The table below lists the work function and mean nearest-neighbour distance of 13 films with (001) faces, as calculated with PBE in VASP 6.6.1.

```
crystal        crystal structure                     film  work function (eV)  mean nearest-neighbour distance (Å)
Te(001)                    Pm-3m                    9.6 Å               4.434                               3.0501
Al4Ni3(001)                 C2/m                   13.7 Å               4.386                               2.4029
Mo(001)                        –   8 Å, Mo at the surface               3.956                               2.6522
Pd(001)                        –  10 Å, Pd at the surface               5.120                               2.7677
TiCu(001)                      –  12 Å, Ti at the surface               4.138                               2.5948
Fe(001)                        –   9 Å, Fe at the surface               4.687                               2.4602
Ca2Sn(001)                  Pnma                    4.8 Å               2.432                               3.1195
Ni2SiGe(001)                   –  12 Å, Ge at the surface               4.434                               2.3134
Ni3Sn4(001)                 C2/m                   15.3 Å               4.282                               2.5864
AlGa2Au3(001)                  –  10 Å, Al at the surface               4.197                               2.6167
NiSi(001)                   Pnma                   14.0 Å               4.508                               2.2840
IrW(001)                    Pmma                   19.4 Å               5.070                               2.7276
ZrTa2C3(001)                Immm                    4.8 Å               4.291                               2.2182
```

The mean nearest-neighbour distance ranges from 2.2182 Å for ZrTa2C3(001) to 3.1195 Å for Ca2Sn(001). For these crystals, knowing the work function tells us little about the mean nearest-neighbour distance. The work function hardly distinguishes Te(001) (4.434 eV) from NiSi(001) (4.508 eV). The mean nearest-neighbour distance, however, does: 3.0501 Å for Te(001), 2.2840 Å for NiSi(001).